Table of density of states near the Fermi level and Fermi velocity for crystals of two elements

Calculations with WC, carried out in Elk 10.4.9, yielded the density of states near the Fermi level and Fermi velocity of the 8 crystals of two elements shown in the table. Before the present calculations, all structures had been relaxed using PBE. The mean atomic mass is not a result of the calculations but follows from the chemical formula.

| crystal | DOS within 0.2 eV of the Fermi level (states/eV per atom) | mean atomic mass (u) | mean Fermi velocity (×10⁵ m/s) |
|---|---|---|---|
| HfRh3 (Cu3Au type) | 0.92 | 121.8 | 4.14 |
| MoC (WC type) | 0.22 | 54.0 | 5.53 |
| AlW (P4/mmm) | 0.57 | 105.4 | 7.42 |
| WSi2 (fluorite) | 0.82 | 80.0 | 4.59 |
| PbBi (P4/mmm) | 0.53 | 208.1 | 11.01 |
| Rh3Ge (Cu3Au type) | 1.25 | 95.3 | 2.37 |
| GaAs (NiAs type) | 0.46 | 72.3 | 8.11 |
| PtGe (zinc blende) | 0.44 | 133.9 | 9.13 |

Crystals with a higher Fermi velocity tend to have a lower density of states near the Fermi level. An exception is formed by PbBi and MoC: PbBi has the higher Fermi velocity (11.01 ×10⁵ m/s against 5.53 ×10⁵ m/s), yet its density of states near the Fermi level is higher (0.53 states/eV per atom against 0.22 states/eV per atom).